### Computed maximum zone-centre phonon frequency without LO shift and mean nearest-neighbour distance of selected crystals that contain oxygen

For 11 crystals that contain oxygen, the table lists maximum zone-centre phonon frequency without LO shift and mean nearest-neighbour distance as calculated at the PET-OMat-S level in UPET. Note on the table: the mean atomic mass is taken from the formula and is not a calculated quantity.

| crystal | mean atomic mass (u) | max. phonon at Γ, no LO shift (cm⁻¹) | mean nearest-neighbour distance (Å) |
|---|---|---|---|
| TeSeO2 (P4/mmm) | 59.6 | 510.6 | 2.181 |
| SnPbBi2O6 (P4/mmm) | 84.0 | 556.6 | 2.365 |
| Mo2GeSnO8 (P4/mmm) | 42.6 | 629.7 | 2.157 |
| Ba2HfMnO6 (P4/mmm) | 60.4 | 631.7 | 2.184 |
| Hf2WGeO8 (Pmm2) | 61.8 | 681.4 | 2.034 |
| NbV2IrO8 (C2/m) | 42.9 | 703.9 | 1.972 |
| Ti3WO8 (Immm) | 38.0 | 713.6 | 1.975 |
| TiNbV2O8 (Cmmm) | 30.9 | 714.5 | 1.983 |
| NaVZnO4 (Cmcm) | 29.0 | 867.5 | 1.849 |
| KTi2AlO6 (P4/mmm) | 25.8 | 898.7 | 2.056 |
| CrNiC2O6 (R-3) | 23.1 | 1377.7 | 1.468 |

At the top end of maximum zone-centre phonon frequency without LO shift is CrNiC2O6 with 1377.7 cm⁻¹. At the bottom end is TeSeO2 with 510.6 cm⁻¹. As a rule, a higher mean atomic mass goes with a lower maximum zone-centre phonon frequency without LO shift here, with some exceptions. The tendency does not hold for Hf2WGeO8 and TeSeO2. Although Hf2WGeO8 has the higher mean atomic mass, 61.8 u compared with 59.6 u, its maximum zone-centre phonon frequency without LO shift of 681.4 cm⁻¹ is higher than the 510.6 cm⁻¹ of TeSeO2. Some of these crystals exist only on paper, and calculations of this kind do not show which of them can be made.